Formation energy and volume per atom, computed for crystals that contain rhodium

This table lists formation energy and volume per atom for 12 crystals that contain rhodium, all calculated with LAK in VASP.

| crystal | formation energy (eV/atom) | volume per atom (Å³) |
|---|---|---|
| ThRh (Cmcm) | −1.0287 | 24.47 |
| HfRhSi (P-62m) | −1.0391 | 16.00 |
| NbPtRh2 (P4/mmm) | −0.6265 | 15.44 |
| TiRh (CsCl type) | −0.7384 | 15.43 |
| PtRh (R-3m) | −0.0246 | 15.26 |
| Rh7Sn (Fm-3m) | −0.1336 | 15.19 |
| TaRh3 (Cu3Au type) | −0.5951 | 15.13 |
| Li8AlGa3Rh4 (P-43m) | −0.4909 | 13.66 |
| Li8Al3GaRh4 (P-43m) | −0.4917 | 13.61 |
| Al3RhRu2 (P-3m1) | −0.9174 | 13.60 |
| Al3RhIr2 (P-3m1) | −1.1017 | 13.55 |
| Al3Ni2Rh (P-3m1) | −0.7443 | 12.69 |

The range of volume per atom runs from 12.69 Å³ for Al3Ni2Rh up to 24.47 Å³ for ThRh. Between volume per atom and formation energy there's no clear relation in this table. Rh7Sn and TaRh3 have nearly the same volume per atom, 15.19 Å³ and 15.13 Å³, but their formation energy differs clearly: −0.1336 eV/atom against −0.5951 eV/atom. The 5 crystals that contain aluminium have a mean volume per atom of 13.42 Å³, the rest 16.70 Å³.